### Crystals that contain silicon: effective electron mass, effective hole mass and band gap

The data set covers 7 crystals that contain silicon. For each crystal it gives effective electron mass, effective hole mass and band gap, calculated with mTASK using VASP 6.6.1. Before these calculations, all structures had been relaxed with HSE06.

```
crystal,electron mass (mₑ),hole mass (mₑ),band gap (eV)
SnSiO4 (P321),0.9,1.5,4.296
Zn2SiO4 (Cmmm),0.3,0.8,3.605
Ag2SiTe3 (Cmc2_1),0.2,0.5,1.382
Mg2SiSnAs4 (I-4),0.5,0.4,2.246
CdSiP2 (I-42d),0.3,0.4,2.349
Cd2Si2AsP3 (C2),0.4,0.3,2.283
CdCuAgSiTe4 (I-4),0.1,0.3,1.239
```

- Crystals with a larger effective electron mass mostly have a larger band gap as well.
- Mg2SiSnAs4 and Zn2SiO4 run against this tendency. The effective electron mass of Mg2SiSnAs4 is larger, at 0.5 mₑ against 0.3 mₑ. Yet its band gap is smaller, at 2.246 eV against 3.605 eV.
- The effective electron mass ranges from 0.1 mₑ for CdCuAgSiTe4 to 0.9 mₑ for SnSiO4.

Some crystals in this set exist only on paper. Calculations of this kind cannot tell which ones can be made.